Crystals that contain silicon compared by Young's modulus and formation energy

Calculations with PBE, run in the unnamed code, supplied the Young's modulus and formation energy of the 16 crystals that contain silicon collected in the table below.

```
crystal       structure  Young's modulus (GPa)  formation energy (eV/atom)
SiC              P6_3mc                    431                       -0.27
Zr2TiSiO8          Cmmm                    281                       -2.97
TiNbSi2Ge2         F222                    254                       -0.45
CrCo2Si         Heusler                    252                       -0.31
Hf2SiGeO8           I-4                    244                       -2.79
ZrHfSiGeO8          I-4                    236                       -2.78
ZrTiSi2Ge2         F222                    221                       -0.48
ZrHfSi2O8          C222                    179                       -2.84
Zr2TaNbSi4         Pmmm                    167                       -0.40
Ga2SiGeO7            Cm                    129                       -1.97
BaSc4Si3         P4/mmm                     93                       -0.51
SiGe2SnO8            P1                     43                       -1.81
Pt2SiGe          P4/mmm                     43                       -0.15
Li2CdSiSe4          I-4                     38                       -0.84
Li2CdSiTe4          I-4                     29                       -0.53
PtSi        zinc blende                      9                       -0.40
```

At one end of the range stands Pt2SiGe, whose formation energy of -0.15 eV/atom is the highest here. At the other end is Zr2TiSiO8, with -2.97 eV/atom. Comparing the Young's modulus with the formation energy reveals no obvious pattern among these crystals.